## Table: Fermi velocity and volume per atom for crystals that contain yttrium

The table below gives the Fermi velocity and volume per atom of 11 crystals that contain yttrium, all calculated with rSCAN in GPAW.

| crystal | structure | mean Fermi velocity (×10⁵ m/s) | volume per atom (Å³) |
|---|---|---|---|
| YMg | CsCl type | 3.37 | 27.687 |
| YZn | CsCl type | 3.79 | 22.571 |
| YCu | CsCl type | 6.24 | 20.725 |
| YB2 | P6/mmm | 6.47 | 12.052 |
| YMg3 | Fm-3m | 6.76 | 24.416 |
| YAu | CsCl type | 6.82 | 23.081 |
| YGa2 | P6/mmm | 6.95 | 20.836 |
| YSi2 | P6/mmm | 7.22 | 19.028 |
| YTe | rock salt | 8.00 | 29.235 |
| YSe | rock salt | 8.57 | 23.787 |
| YS | rock salt | 8.93 | 21.008 |

- Across these crystals, the Fermi velocity says little about the volume per atom.
- The Fermi velocity decreases step by step along YS 8.93 ×10⁵ m/s, YSe 8.57 ×10⁵ m/s, YTe 8.00 ×10⁵ m/s, where only one element moves down a group.
- Of the crystals in the table, YS has the highest Fermi velocity, 8.93 ×10⁵ m/s, and YMg the lowest Fermi velocity, 3.37 ×10⁵ m/s.